For 8 crystals with the half-Heusler structure, the shear modulus and band gap were calculated with PBE using CP2K 2026.2, and the results are collected in the table below.

```
crystal  shear modulus (GPa)  band gap (eV)
YPdBi                     38            0.0
MgCuSb                    17            0.0
MnIrSb                    42            0.0
CoPtSi                    72            0.0
TaRuSb                    70            0.7
TiRuTe                    51            0.8
ZrCoAs                    80            1.2
TiCoAs                    88            1.3
```

If the crystals are compared in pairs, the one with the larger band gap usually also has the higher shear modulus. TiRuTe and CoPtSi go against this tendency. The band gap is larger for TiRuTe (0.8 eV) than for CoPtSi (0.0 eV), whereas the shear modulus of TiRuTe, 51 GPa, is lower than that of CoPtSi, 72 GPa. Of the crystals in the table, 3 contain cobalt. Their mean shear modulus is 80 GPa, whereas that of the rest is 44 GPa. TiCoAs has the highest shear modulus in the table, at 88 GPa, whereas the lowest shear modulus belongs to MgCuSb, at 17 GPa.